This table holds calculated minimum direct gap and electron affinity for 6 films that contain phosphorus. The calculations were done in VASP 6.6.1 at the LAK level. We took the crystal structures from an earlier relaxation with r2SCAN.

| crystal | crystal structure | film | minimum direct gap (eV) | electron affinity (eV) |
|---|---|---|---|---|
| Ba2TlPCl2(11-20) | P-6m2 | 8.9 Å | 0.660 | 2.28 |
| OsP2(010) | Pnnm | 14.7 Å | 0.934 | 4.81 |
| Sr3P4(010) | Fdd2 | 12.9 Å | 1.278 | 2.16 |
| Al5SbAs2P2(010) | Imm2 | 4.0 Å | 1.794 | 3.37 |
| B3P2N(100) | Imm2 | 9.0 Å | 1.923 | 4.37 |
| AlPO4(110) | C222_1 | 5.1 Å | 6.574 | 2.30 |

The minimum direct gap does not follow the electron affinity in any clear way here. Although Ba2TlPCl2(11-20) and AlPO4(110) agree closely in electron affinity (2.28 eV, 2.30 eV), they differ clearly in minimum direct gap (0.660 eV, 6.574 eV). Of the crystals in the table, OsP2(010) has the largest electron affinity (4.81 eV) and Sr3P4(010) the smallest (2.16 eV).